# Computed band gap, electron affinity and ionisation energy for a set of films that contain lead

Calculations with PBE0@PBE in GPAW 26.7.0 supply the band gap, electron affinity and ionisation energy of the 15 films that contain lead gathered in the following table. Structural relaxation preceded these calculations and was done with PBE.

```json
[
  {"crystal": "CdPbSeS(11-20)", "crystal structure": "R3m", "film": "6.3 Å", "band gap (eV)": 3.058, "electron affinity (eV)": 3.24, "ionisation energy (eV)": 6.297},
  {"crystal": "PbS(001)", "crystal structure": "rock salt", "film": "6.0 Å", "band gap (eV)": 2.944, "electron affinity (eV)": 2.37, "ionisation energy (eV)": 5.311},
  {"crystal": "SnPbTeS(11-20)", "crystal structure": "R3m", "film": "8.8 Å", "band gap (eV)": 2.065, "electron affinity (eV)": 3.13, "ionisation energy (eV)": 5.198},
  {"crystal": "Pb2SeS(110)", "crystal structure": "P4/mmm", "film": "12.2 Å", "band gap (eV)": 2.308, "electron affinity (eV)": 2.85, "ionisation energy (eV)": 5.161},
  {"crystal": "SnPbSe2(100)", "crystal structure": "P4/nmm", "film": "4.3 Å", "band gap (eV)": 2.536, "electron affinity (eV)": 2.99, "ionisation energy (eV)": 5.521},
  {"crystal": "Cs2PbCl6(111)", "crystal structure": "Fm-3m", "film": "6.3 Å", "band gap (eV)": 3.527, "electron affinity (eV)": 4.85, "ionisation energy (eV)": 8.380},
  {"crystal": "CaPbO2(100)", "crystal structure": "Pmma", "film": "4.9 Å", "band gap (eV)": 3.778, "electron affinity (eV)": 1.05, "ionisation energy (eV)": 4.827},
  {"crystal": "Pb5TeS4(100)", "crystal structure": "C2/m", "film": "12.4 Å", "band gap (eV)": 1.968, "electron affinity (eV)": 3.35, "ionisation energy (eV)": 5.322},
  {"crystal": "Ca2PbF6(10-10)", "crystal structure": "P-3m1", "film": "10.4 Å", "band gap (eV)": 6.820, "electron affinity (eV)": 1.52, "ionisation energy (eV)": 8.336},
  {"crystal": "MgPbSeS(11-20)", "crystal structure": "R3m", "film": "6.1 Å", "band gap (eV)": 2.104, "electron affinity (eV)": 3.26, "ionisation energy (eV)": 5.366},
  {"crystal": "SnPbSeS(11-20)", "crystal structure": "R3m", "film": "4.3 Å", "band gap (eV)": 2.631, "electron affinity (eV)": 2.86, "ionisation energy (eV)": 5.490},
  {"crystal": "PbSe(001)", "crystal structure": "rock salt", "film": "18.6 Å", "band gap (eV)": 1.832, "electron affinity (eV)": 3.31, "ionisation energy (eV)": 5.141},
  {"crystal": "PbTe(110)", "crystal structure": "rock salt", "film": "11.6 Å", "band gap (eV)": 1.301, "electron affinity (eV)": 3.87, "ionisation energy (eV)": 5.176},
  {"crystal": "Sr3Ge2PbCl12(11-20)", "crystal structure": "–", "film": "8 Å, Ge at the surface", "band gap (eV)": 5.303, "electron affinity (eV)": 2.41, "ionisation energy (eV)": 7.714},
  {"crystal": "Pb6Te2SeS3(110)", "crystal structure": "P2/m", "film": "3.8 Å", "band gap (eV)": 1.681, "electron affinity (eV)": 3.39, "ionisation energy (eV)": 5.067}
]
```

Of the crystals listed, Ca2PbF6(10-10) has the largest band gap, 6.820 eV, and PbTe(110) the smallest, 1.301 eV. As a rule, the band gap tends to be smaller where the electron affinity is larger. One exception is Cs2PbCl6(111): its electron affinity is larger than that of SnPbTeS(11-20) (4.85 eV against 3.13 eV), yet its band gap, 3.527 eV, is larger than that of SnPbTeS(11-20), 2.065 eV. On average, the band gap is 1.754 eV for the 4 crystals that contain tellurium, against 3.349 eV for the rest.